### Crystals of three elements: calculated shear modulus and volume per atom

This table gathers calculated values of shear modulus and volume per atom for 8 crystals of three elements. The calculations used PET-OMat-S+D3(BJ) and were run in UPET.

```
crystal           shear modulus (GPa)  volume per atom (Å³)
GaIn7S8 (Cm)                    17.25                25.389
Cs3BrCl2 (Immm)                  5.99                44.326
SnSeS (P3m1)                    19.90                24.131
Hg2SeS (P3m1)                   14.73                27.696
Mo2TeSe3 (P-3m1)                32.35                20.858
ZrGe5N8 (R-3m)                 140.17                10.721
SbAsSe3 (Pnma)                  11.65                25.069
In2SeS (Pnma)                   15.89                27.965
```

Among these crystals, ZrGe5N8 has the highest shear modulus (140.17 GPa) and Cs3BrCl2 the lowest (5.99 GPa). The shear modulus and the volume per atom broadly move in opposite directions: where the shear modulus is higher, the volume per atom is mostly smaller. For In2SeS and SbAsSe3 the pattern is reversed: In2SeS leads in shear modulus (15.89 GPa against 11.65 GPa), yet its volume per atom is larger (27.965 Å³ against 25.069 Å³).